This table covers 8 crystals of space group Cmmm. Its columns hold the minimum direct gap, density, volume per atom and formation energy, which we obtain from PBEsol calculations in VASP.

```json
[
  {"crystal": "La4NiO8", "minimum direct gap (eV)": 0.6, "density (g/cm³)": 7.084, "volume per atom (Å³)": 13.38, "formation energy (eV/atom)": -2.89},
  {"crystal": "Ti3GeO8", "minimum direct gap (eV)": 1.5, "density (g/cm³)": 4.698, "volume per atom (Å³)": 10.14, "formation energy (eV/atom)": -2.79},
  {"crystal": "Mg5ZnS6", "minimum direct gap (eV)": 1.6, "density (g/cm³)": 3.067, "volume per atom (Å³)": 17.11, "formation energy (eV/atom)": -1.33},
  {"crystal": "La4PtO8", "minimum direct gap (eV)": 2.0, "density (g/cm³)": 7.967, "volume per atom (Å³)": 14.09, "formation energy (eV/atom)": -2.79},
  {"crystal": "La2ScTaO7", "minimum direct gap (eV)": 2.7, "density (g/cm³)": 6.648, "volume per atom (Å³)": 13.98, "formation energy (eV/atom)": -3.25},
  {"crystal": "Sr2I2O", "minimum direct gap (eV)": 2.7, "density (g/cm³)": 4.957, "volume per atom (Å³)": 29.82, "formation energy (eV/atom)": -2.11},
  {"crystal": "La2LuTaO7", "minimum direct gap (eV)": 2.9, "density (g/cm³)": 7.880, "volume per atom (Å³)": 14.29, "formation energy (eV/atom)": -3.35},
  {"crystal": "Sr2Cl2O", "minimum direct gap (eV)": 3.7, "density (g/cm³)": 3.729, "volume per atom (Å³)": 23.34, "formation energy (eV/atom)": -2.52}
]
```

Where the minimum direct gap is larger, the volume per atom tends to be larger too. The tendency fails for La2ScTaO7 against Mg5ZnS6: the minimum direct gap of La2ScTaO7 is larger (2.7 eV versus 1.6 eV), and still its volume per atom is smaller (13.98 Å³ versus 17.11 Å³). Splitting the table, we find a mean volume per atom of 13.94 Å³ among the 4 crystals that contain lanthanum and 20.10 Å³ among the remaining ones.